**Crystals that contain scandium: density of states near the Fermi level and Fermi velocity**

Calculations with LDA in Elk gave the density of states near the Fermi level and Fermi velocity of 6 crystals that contain scandium. The table shows the results. All structures were first relaxed with PBEsol. The calculations here used those structures. Unlike the other columns, the mean atomic mass is not computed. It is fixed by the formula.

\begin{tabular}{lrrrr}
\hline
crystal & structure & DOS within 0.2 eV of the Fermi level (states/eV per atom) & mean Fermi velocity (×10⁵ m/s) & mean atomic mass (u) \\
\hline
ScInCu2 & Heusler & 0.37 & 5.955 & 72 \\
ScSb & rock salt & 0.19 & 6.786 & 83 \\
ScTe & NiAs type & 0.79 & 3.365 & 86 \\
ScH2 & fluorite & 0.24 & 5.526 & 16 \\
MgSc2Al & Heusler & 0.67 & 3.065 & 35 \\
ScCu2 & I4/mmm & 0.39 & 4.970 & 57 \\
\hline
\end{tabular}

Of all crystals here, ScTe has the highest density of states near the Fermi level, with 0.79 states/eV per atom. At the other end is ScSb, with 0.19 states/eV per atom. Crystals with a higher density of states near the Fermi level mostly have a lower Fermi velocity. ScInCu2 and ScH2 break the pattern. The density of states near the Fermi level is 0.37 states/eV per atom for ScInCu2 and 0.24 states/eV per atom for ScH2. The Fermi velocity is 5.955 ×10⁵ m/s for ScInCu2 and 5.526 ×10⁵ m/s for ScH2, so that of ScInCu2 is higher.